## Density of states near the Fermi level and volume per atom for a set of crystals of space group P2/m

This table holds calculated values of the density of states near the Fermi level and volume per atom for 9 crystals of space group P2/m, obtained with LDA in VASP. The formula fixes the mean atomic mass, so this column does not depend on the calculations. With LDA, volumes typically come out slightly below measured values, and densities correspondingly slightly above.

```
crystal	DOS within 0.2 eV of the Fermi level (states/eV per atom)	volume per atom (Å³)	mean atomic mass (u)
TaNb5	1.4	17.15	107.6
TiMo3	0.8	14.96	83.9
AgMo3	0.7	15.38	98.9
NbCrC	0.6	11.41	52.3
WMo7	0.6	15.19	106.9
NbWMo2	0.5	15.68	117.2
TaW5	0.4	15.75	183.4
ReMoSe2C2	0.4	15.08	77.4
HfTaNb2N4	0.4	10.54	75.2
```

The volume per atom ranges from 10.54 Å³ for HfTaNb2N4 to 17.15 Å³ for TaNb5. Crystals with a larger volume per atom tend to have a higher mean atomic mass as well, though the relation is not strict. TaNb5 and NbWMo2 go against this tendency: TaNb5 has the larger volume per atom (17.15 Å³ against 15.68 Å³), yet its mean atomic mass is lower (107.6 u against 117.2 u).